The following table lists 11 point defects in crystals that contain selenium together with their substitution energy, change in volume per atom and distance to the site's neighbours, values that were obtained from rev-vdW-DF2 calculations carried out in VASP.

```
crystal	crystal structure	defect	substitution energy (eV)	change in volume (%)	mean distance to neighbours (Å)
SbSeI	P2_1/c	Br-doped, cell of 36 atoms	-0.223	-0.7	2.9969
TaMoTe2Se2	P3m1	Bi-doped, cell of 24 atoms	3.280	4.1	2.9504
TiPtSe2S2	P-3m1	Bi-doped, cell of 24 atoms	1.942	2.7	2.9346
W2Se3S	P3m1	Sb-doped, cell of 24 atoms	2.162	1.4	2.7847
MoTeSe	P-3m1	Br-doped, +1.2% biaxial strain in the (0001) plane, cell of 24 atoms	0.344	-0.5	2.6539
NbW3Se6S2	P3m1	Br-doped, cell of 36 atoms	0.825	-0.7	2.6365
NbVSe2S2	P3m1	As-doped, cell of 24 atoms	1.093	-0.9	2.6244
NbSnSe2S2	P3m1	Ta-doped, cell of 24 atoms	0.063	0.2	2.5662
WSeS	P-3m1	As-doped, cell of 24 atoms	1.456	-0.8	2.5606
SnSeS	P3m1	Mo-doped, cell of 24 atoms	-0.119	-2.0	2.4517
PtSe2	CdI2 type	Fe-doped, cell of 27 atoms	0.326	-1.5	2.4069
```

In most cases, a crystal whose change in volume per atom is larger than that of another also has the larger distance to the site's neighbours of the two, though some pairs depart from this pattern. An exception can be seen in Sb-doped W2Se3S compared with Br-doped SbSeI, since Sb-doped W2Se3S has a larger change in volume per atom (1.4 % as opposed to -0.7 %) but a smaller distance to the site's neighbours (2.7847 Å as opposed to 2.9969 Å). Likewise, Ta-doped NbSnSe2S2 has a larger change in volume per atom than Br-doped NbW3Se6S2, with 0.2 % as opposed to -0.7 %, but its distance to the site's neighbours is smaller: 2.5662 Å for Ta-doped NbSnSe2S2 and 2.6365 Å for Br-doped NbW3Se6S2. The defect energies are those of neutral defects, with atoms exchanged with the pure elements.